### Minimum direct gaps of crystals that contain cadmium

For 7 crystals that contain cadmium, the minimum direct gaps given below were obtained from MN15-L calculations carried out in VASP 6.6.1. All values refer to crystal structures that had been relaxed with PBEsol in an earlier step. The mean atomic mass listed in the table is obtained from the formula and does not depend on the calculations.

| crystal | mean atomic mass (u) | minimum direct gap (eV) |
|---|---|---|
| Li2CdSiS4 (I-42m) | 35 | 3.9 |
| Na2CdSiS4 (I-42m) | 39 | 3.0 |
| K2CdSiS4 (I-42m) | 43 | 2.1 |
| CdAg2SiS4 (I-42m) | 61 | 1.8 |
| CdAu2SiS4 (I-42m) | 83 | 0.9 |
| CdSe (NiAs type) | 96 | 1.2 |
| In2CdTe4 (I-4) | 122 | 1.3 |

With 3.9 eV, Li2CdSiS4 has the largest minimum direct gap of all entries, whereas the minimum direct gap of CdAu2SiS4, 0.9 eV, is the smallest. A higher mean atomic mass is, for most entries, accompanied by a smaller minimum direct gap. Compared with CdAu2SiS4, In2CdTe4 combines a higher mean atomic mass (122 u versus 83 u) with a larger minimum direct gap (1.3 eV versus 0.9 eV), contrary to the tendency stated above. Descending the group gives Li2CdSiS4 3.9 eV, Na2CdSiS4 3.0 eV, K2CdSiS4 2.1 eV, that is, a minimum direct gap that diminishes with every step.